### Surface energy and mean nearest-neighbour distance of films that contain silicon

Here we compare 16 films that contain silicon. For each, the table gives the surface energy and mean nearest-neighbour distance. These were calculated with r2SCAN+D3(BJ), using the unnamed code.

| crystal | crystal structure | film | surface energy (J/m²) | mean nearest-neighbour distance (Å) |
|---|---|---|---|---|
| Zn2SiO4(010) | Pbam | 14.0 Å | 1.4 | 1.83 |
| TiSi2(010) | Fddd | 10.2 Å | 2.4 | 2.49 |
| SiGeSnN4(100) | P2_1/m | 14.2 Å | 2.3 | 1.80 |
| WSi2(0001) | P6_422 | 11.1 Å | 2.5 | 2.49 |
| W2MoSi6(001) | C222 | 6.6 Å | 2.6 | 2.51 |
| Si3N4(0001) | P6_3/m | 7.3 Å | 3.3 | 1.67 |
| Zr3Si(100) | P4_2/n | 10.9 Å | 2.3 | 2.74 |
| MoSi2(11-20) | P6_222 | 3.8 Å | 2.6 | 2.47 |
| VSi2(0001) | P6_422 | 8.5 Å | 2.7 | 2.46 |
| Ga2SiGeO7(010) | Cm | 12.2 Å | 1.7 | 1.72 |
| SiC(100) | C2/m | 14.9 Å | 1.7 | 1.73 |
| SiO2(001) | rutile | 6.7 Å | 3.3 | 1.70 |
| Zr2SiGe(100) | Pmn2_1 | 5.7 Å | 2.0 | 2.59 |
| SrSi2(001) | P4_132 | 6.6 Å | 1.1 | 2.62 |
| ZrTiSi2(010) | Pmn2_1 | 20.1 Å | 2.9 | 2.51 |
| ZnSiN2(11-20) | P3m1 | 7.7 Å | 1.5 | 1.76 |

The mean nearest-neighbour distance is largest for Zr3Si(100) (2.74 Å). It is smallest for Si3N4(0001) (1.67 Å). There is no clear tendency linking the mean nearest-neighbour distance to the surface energy here. Compare Zr2SiGe(100) with SrSi2(001). The mean nearest-neighbour distance is almost equal, 2.59 Å against 2.62 Å. The surface energy, however, is 2.0 J/m² against 1.1 J/m².